## Calculated minimum direct gaps for crystals that contain bromine

I calculated the minimum direct gaps for 11 crystals that contain bromine with revPBE, using GPAW, and put the results in the table below. Before these calculations, the structures had been relaxed with PBEsol, which is another method. The mean atomic mass is taken from the formula, not from any of the calculations.

```
crystal             minimum direct gap (eV)  mean atomic mass (u)
KBr (rock salt)                       4.675                    60
LaBrCl2 (Pm)                          3.689                    72
SrBrF (P4/nmm)                        5.324                    62
PbBr2 (Pnma)                          3.341                   122
K2SeBr6 (Fm-3m)                       1.917                    71
LiBr (rock salt)                      5.276                    43
Li5BrCl4 (Immm)                       5.814                    26
BaBr2 (P-62m)                         3.936                    99
CsCdBr3 (P6_3/mmc)                    3.102                    97
TlBiBr4 (Cmmm)                        1.239                   122
NaBr (rock salt)                      4.402                    51
```

Of all the crystals listed, Li5BrCl4 has the largest minimum direct gap and TlBiBr4 the smallest minimum direct gap: 5.814 eV and 1.239 eV, respectively. There is a general tendency for the minimum direct gap to be smaller where the mean atomic mass is higher, with some exceptions. BaBr2 and K2SeBr6 go against it. The mean atomic mass of BaBr2 is higher than that of K2SeBr6 (99 u and 71 u), but the minimum direct gap of BaBr2 is larger: 3.936 eV compared with 1.917 eV. The same thing happens with SrBrF and NaBr. The mean atomic mass of SrBrF is higher than that of NaBr (62 u vs. 51 u), yet its minimum direct gap is larger (5.324 eV vs. 4.402 eV). Look at LiBr 5.276 eV, NaBr 4.402 eV, KBr 4.675 eV: one element changes down a group, but there is no steady rise or fall in the minimum direct gap.